Calculated density of states near the Fermi level and work function for films that contain silicon

The table below lists the density of states near the Fermi level and work function of 8 films that contain silicon, all calculated with AM05 in SIESTA 5.4.2. The crystal structures were relaxed beforehand with PBEsol, not with the method used for these values.

| crystal | crystal structure | film | DOS within 0.2 eV of the Fermi level (states/eV per atom) | work function (eV) |
|---|---|---|---|---|
| Zr2Si(101) | I4/mcm | 6.2 Å | 1.0 | 2.8 |
| WMoSi4(110) | C2/m | 8.9 Å | 0.5 | 4.9 |
| SiC(100) | Ama2 | 7.2 Å | 0.2 | 4.5 |
| NiPtSi2(010) | Pmc2_1 | 11.6 Å | 0.5 | 4.5 |
| HfTiSi4(110) | F222 | 8.5 Å | 0.6 | 3.8 |
| Si2Ge3Pb(010) | Imm2 | 6.1 Å | 0.3 | 4.6 |
| NiRuSi2(110) | P4/mmm | 6.2 Å | 0.5 | 4.6 |
| Ba2SiGe(010) | Amm2 | 10.0 Å | 0.7 | 1.1 |

As a rough rule, crystals with a larger work function here tend to have a lower density of states near the Fermi level, though not in every case. For WMoSi4(110) and SiC(100), the work function is 4.9 eV and 4.5 eV, and the density of states near the Fermi level is 0.5 states/eV per atom and 0.2 states/eV per atom. Here the crystal with the larger work function has the higher density of states near the Fermi level, against the tendency. Of all the entries, SiC(100) has the lowest density of states near the Fermi level (0.2 states/eV per atom), while Zr2Si(101) has the highest (1.0 states/eV per atom).